This entry lists 17 crystals of space group Imm2 together with their mean nearest-neighbour distance and formation energy, which I obtained from AM05 calculations in SIESTA. The mean atomic mass is not a result of the calculations. It follows directly from the formula.

```
crystal     mean atomic mass (u)  mean nearest-neighbour distance (Å)  formation energy (eV/atom)
SnPb2TeS2                 120.80                               2.9572                       -0.43
GeBi2Te3Se                136.05                               2.8485                       -0.09
BaSrSn2Se6                 93.62                               2.8174                       -0.99
Cd2SnTeS2                  89.21                               2.7804                       -0.39
Cd3SeS2                    80.05                               2.5375                       -0.62
ZnHg4Se3S2                116.88                               2.5103                       -0.36
ZnCd4Se3S2                 81.61                               2.4992                       -0.59
Cu2GeSe3                   72.77                               2.4076                       -0.13
AlGaTeS2                   57.69                               2.3572                       -0.74
Si3Sn2C                    55.61                               2.2203                        0.46
Al2W2S7O                   55.17                               2.1673                       -0.75
TiW3N2                    104.57                               2.0954                       -0.70
BaCaRu2O6                  47.55                               2.0800                       -1.86
TiNb3N2                    59.10                               2.0750                       -1.16
Mg2Zn3O5                   32.47                               1.9773                       -1.90
TiCr3N2                    38.64                               1.9502                       -0.80
SiC                        20.05                               1.8527                        0.11
```

Where the mean nearest-neighbour distance is larger, the mean atomic mass tends to be higher too, with some exceptions. Cd3SeS2 does not fit this: its mean nearest-neighbour distance is larger than that of TiW3N2 (2.5375 Å against 2.0954 Å), yet its mean atomic mass is lower (80.05 u against 104.57 u).